## Films that contain oxygen: ionisation energy and minimum direct gap

The table lists the ionisation energy and minimum direct gap of 9 films that contain oxygen. All values were calculated with r2SCAN in VASP 6.6.1. The structures come from an earlier relaxation with PBE.

```
crystal,crystal structure,film,ionisation energy (eV),minimum direct gap (eV)
Mg5CdO6(100),C2/m,9.2 Å,4.593,1.49
Be3Se2O(11-20),–,"11 Å, O at the surface",5.379,3.76
ZrHfO4(010),P2_1/m,7.2 Å,6.233,4.10
ZrO2(100),P4_2/nmc,7.2 Å,6.317,4.07
BaMgC2O6(11-20),R-3m,5.1 Å,6.731,4.62
Lu2O3(0001),P-3m1,17.3 Å,6.925,4.59
CaV2O6(110),C2/m,13.8 Å,7.621,2.77
GeO2(001),–,"9 Å, O at the surface",8.450,2.39
SnO2(100),rutile,9.7 Å,8.461,2.01
```

Of all entries, BaMgC2O6(11-20) has the largest minimum direct gap (4.62 eV) and Mg5CdO6(100) the smallest minimum direct gap (1.49 eV). Knowing the ionisation energy of a crystal in this table says little about its minimum direct gap.